### Calculated change in volume per atom, density of states near the Fermi level, distance to the site's neighbours and substitution energy for titanium-doped crystals

This brief covers 12 titanium-doped crystals. For each, it gives change in volume per atom, density of states near the Fermi level, distance to the site's neighbours and substitution energy. The values come from r2SCAN calculations run in VASP 6.6.1.

| crystal | crystal structure | defect | change in volume (%) | DOS within 0.4 eV of the Fermi level (states/eV per atom) | mean distance to neighbours (Å) | substitution energy (eV) |
|---|---|---|---|---|---|---|
| ScAl2 | cubic Laves | Ti-doped, cell of 24 atoms | -1.558 | 0.493 | 3.126 | 0.58 |
| LiSc2Pt | Heusler | Ti-doped, cell of 32 atoms | -0.901 | 0.598 | 2.772 | 0.75 |
| Ta2NbIr | Heusler | Ti-doped, cell of 32 atoms | -0.341 | 0.480 | 2.785 | 0.34 |
| ZrWN2 | P-6m2 | Ti-doped, cell of 32 atoms | -1.433 | 0.371 | 2.043 | -0.24 |
| WMo2 | CdI2 type | Ti-doped, cell of 27 atoms | -0.084 | 0.531 | 2.751 | -0.87 |
| HfNb3C4 | R-3m | Ti-doped, cell of 32 atoms | -1.054 | 0.319 | 2.239 | 0.35 |
| LuH2 | fluorite | Ti-doped, cell of 24 atoms | -4.358 | 0.200 | 2.011 | 1.20 |
| Hf2Ge | I4/mcm | Ti-doped, cell of 24 atoms | -0.861 | 0.398 | 3.175 | 0.30 |
| Zr3HfN4 | Pm-3m | Ti-doped, cell of 32 atoms | -0.718 | 0.311 | 2.290 | 0.31 |
| HfTaNbC3 | I4mm | Ti-doped, cell of 30 atoms | -0.466 | 0.288 | 2.236 | -0.82 |
| TaB2 | P6/mmm | Ti-doped, cell of 24 atoms | -0.819 | 0.292 | 2.410 | -1.66 |
| W2MoSi4Ge2 | Fmm2 | Ti-doped, cell of 27 atoms | 0.454 | 0.223 | 2.651 | -0.45 |

Ti-doped LuH2 has the highest substitution energy in the table: 1.20 eV. Ti-doped TaB2 has the lowest: -1.66 eV. The change in volume per atom and the substitution energy tend to move in opposite directions. Crystals with a larger change in volume per atom mostly have a lower substitution energy.

The trend fails for Ti-doped Ta2NbIr and Ti-doped ZrWN2. By change in volume per atom, Ti-doped Ta2NbIr is ahead: -0.341 % against -1.433 %. By substitution energy, the result is higher for Ti-doped Ta2NbIr: 0.34 eV against -0.24 eV. Ti-doped W2MoSi4Ge2 and Ti-doped TaB2 form another exception. Ti-doped W2MoSi4Ge2 has the larger change in volume per atom, at 0.454 % against -0.819 %. Yet its substitution energy is higher, at -0.45 eV against -1.66 eV. Of the crystals listed, 3 contain tantalum. On average, their substitution energy is -0.71 eV. For the others it is 0.21 eV.

The defect energies are for neutral defects. Atoms are exchanged with the pure elements.